Calculated density of states near the Fermi level, distance to the site's neighbours and change in volume per atom for point defects in crystals that contain scandium

The density of states near the Fermi level, distance to the site's neighbours and change in volume per atom shown for the following 13 point defects in crystals that contain scandium were obtained by calculation, with PBEsol as the method and VASP 6.6.1 as the code.

```
crystal,crystal structure,defect,DOS within 0.4 eV of the Fermi level (states/eV per atom),mean distance to neighbours (Å),change in volume (%)
Sc9ZrIn2,P4/mmm,"Hf-doped, cell of 24 atoms",1.35,3.1500,-0.405
ScN,rock salt,6.25% Zr,0.07,2.2237,0.247
ScFe2,P6_3/mmc,12.5% Mn,0.99,2.4182,-0.380
ScCo3B2,P6/mmm,"Mg-doped, cell of 36 atoms",0.62,2.8394,-0.156
YSc2N3,P-3m1,"Hf-doped, cell of 24 atoms",0.09,2.2323,-0.289
Sc2Al,P6_3/mmc,"Zn-doped, cell of 36 atoms",1.09,3.0506,-0.282
MgSc2Ga2,P4/mbm,"Pb-doped, cell of 30 atoms",0.65,2.9668,0.276
ScS,rock salt,"N-doped, cell of 32 atoms",0.49,2.2924,-1.827
Sc5Si3,P6_3/mcm,"Zr-doped, cell of 32 atoms",0.69,3.2024,-0.277
ScZrNi3Ru3,P-4m2,8.33% Fe,1.05,2.6774,-0.534
ScP,rock salt,12.5% Zr,0.18,2.6263,-0.314
ScCrC2,P6_3/mmc,"O-doped, cell of 32 atoms",0.50,2.0640,-0.391
ScAl2,cubic Laves,"Ge-doped, cell of 24 atoms",0.51,2.6818,-0.488
```

The change in volume per atom ranges from −1.827 % for N-doped ScS to 0.276 % for Pb-doped MgSc2Ga2. The change in volume per atom does not follow the distance to the site's neighbours in any clear way across this set.